Listed: elastic constant C13, Debye temperature and formation energy of 10 crystals that contain indium, computed with PBEsol in VASP 6.6.1.

\begin{tabular}{lrrrr}
\hline
crystal & structure & C13 (GPa) & elastic Debye temperature (K) & formation energy (eV/atom) \\
\hline
InCuPt2 & P4/mmm & 167.2 & 287.69 & -0.3695 \\
YScIn2N4 & P4mm & 126.4 & 565.88 & -0.8910 \\
YInN2 & I4\_1/amd & 124.5 & 514.53 & -0.8655 \\
ScGaIn2O6 & P-6m2 & 113.9 & 483.39 & -2.2035 \\
YInN2 & P-4m2 & 109.0 & 316.12 & -0.7671 \\
CuInS2 & P3m1 & 63.0 & 228.03 & -0.4380 \\
InCuO & P4\_322 & 45.2 & 92.97 & -0.4535 \\
GaInBiAs & P-4m2 & 37.2 & 188.54 & -0.0362 \\
Al2GaIn3Sb6 & P-4m2 & 36.9 & 226.77 & -0.0755 \\
AlGaIn2Sb4 & P-42m & 35.3 & 220.84 & -0.0810 \\
\hline
\end{tabular}

A higher Debye temperature mostly goes with a higher elastic constant C13 here. The trend is not followed by YInN2 (I4_1/amd) and InCuPt2. The Debye temperature of YInN2 (I4_1/amd) is higher (514.53 K, against 287.69 K for InCuPt2), while the elastic constant C13 of YInN2 (I4_1/amd), at 124.5 GPa, is lower than the 167.2 GPa of InCuPt2. A further exception is found for Al2GaIn3Sb6 and InCuO: Al2GaIn3Sb6 has the higher Debye temperature (226.77 K against 92.97 K), yet its elastic constant C13 is lower than that of InCuO (36.9 GPa against 45.2 GPa). Of all entries, InCuPt2 has the highest elastic constant C13 (167.2 GPa) and AlGaIn2Sb4 the lowest (35.3 GPa).